Listed below are 11 crystals that contain cadmium and their formation energy and density, each computed in CP2K with PBE+D4.

| crystal | structure | formation energy (eV/atom) | density (g/cm³) |
|---|---|---|---|
| CdAg2 | P6_3/mmc | 0.06 | 9.4 |
| CdCuAg | Cmcm | 0.07 | 9.3 |
| CdCu2 | P6_3/mmc | 0.02 | 9.1 |
| MgZn2CdO4 | Amm2 | -1.59 | 5.0 |
| Ca4Cd4AsP3Cl4 | P-6m2 | -1.09 | 3.5 |
| Zn3CdSe4 | Amm2 | -0.59 | 5.1 |
| CdSe | wurtzite | -0.55 | 5.5 |
| CdF2 | rutile | -2.19 | 5.2 |
| Cd3HgTe4 | Pm | -0.29 | 6.2 |
| CdTe | rock salt | -0.30 | 7.2 |
| Cd3HgSe4 | Pm | -0.44 | 6.1 |

The lowest formation energy was calculated for CdF2, -2.19 eV/atom, whereas CdCuAg reaches the highest formation energy in the set, 0.07 eV/atom. When the crystals are compared in pairs, the one with the higher density usually also has the higher formation energy. A counterexample is CdF2, whose density (5.2 g/cm³) is higher than that of Ca4Cd4AsP3Cl4 (3.5 g/cm³) but whose formation energy (-2.19 eV/atom) is lower than the value for Ca4Cd4AsP3Cl4 (-1.09 eV/atom). For MgZn2CdO4 and Zn3CdSe4, the densities agree closely (5.0 g/cm³ and 5.1 g/cm³), while the formation energy is -1.59 eV/atom for the first and -0.59 eV/atom for the second.